The table below lists 12 crystals that contain nitrogen. For each crystal it gives the volume per atom and density. All values were calculated with r2SCAN+D3(BJ)+SOC in the unnamed plane-wave code.

| crystal | volume per atom (Å³) | density (g/cm³) |
|---|---|---|
| AlBPN (P-6m2) | 14.8 | 2.3 |
| InAlN2 (Pmn2_1) | 12.6 | 5.6 |
| Sn3N4 (P6_3/m) | 16.5 | 5.9 |
| Ti2VMoN2 (Imm2) | 11.7 | 6.4 |
| YZrN2 (R-3m) | 13.0 | 6.6 |
| Ti2NbMoN2 (Imm2) | 12.4 | 7.0 |
| Sn3N4 (Fd-3m) | 13.1 | 7.5 |
| HfTi2VN4 (Pmm2) | 9.7 | 8.2 |
| ZrMoN2 (P-6m2) | 10.8 | 8.2 |
| Nb2MoCN2 (I4/mmm) | 10.6 | 8.4 |
| TaNb7N8 (P-6m2) | 10.5 | 9.3 |
| HfMoN2 (P-6m2) | 10.7 | 11.8 |

There is a tendency in the table. Crystals with a larger volume per atom generally show a lower density. It holds for most crystals, but not necessarily for all. Not every crystal follows this trend. Compare Sn3N4 (Fd-3m) with Ti2VMoN2. Sn3N4 (Fd-3m) has the larger volume per atom of the two, 13.1 Å³ against 11.7 Å³. Yet its density is higher, 7.5 g/cm³ against 6.4 g/cm³. At first this result may look odd. The crystal Sn3N4 (Fd-3m) has the larger volume per atom, but it is denser than Ti2VMoN2. The explanation is the mean atomic mass: 58.9 u for Sn3N4 (Fd-3m) and 45.1 u for Ti2VMoN2. Density is mean atomic mass over volume per atom. So the heavier atoms of Sn3N4 (Fd-3m) account for its higher density. The same kind of exception appears with HfMoN2 and HfTi2VN4. With 10.7 Å³, HfMoN2 has the larger volume per atom of the two, since HfTi2VN4 has 9.7 Å³. Its density, however, is higher. It is 11.8 g/cm³ for HfMoN2 and 8.2 g/cm³ for HfTi2VN4. The crystal HfMoN2 has the larger volume per atom. Even so, it is the denser of the two. The reason is its heavier atoms. Their mean mass is 75.6 u, against 47.6 u for HfTi2VN4. Density is mean atomic mass divided by volume per atom, so the heavier atoms decide it. Let us start with the volume per atom. Sn3N4 (P6_3/m) has the largest volume per atom in the table, at 16.5 Å³. HfTi2VN4 has the smallest, at 9.7 Å³.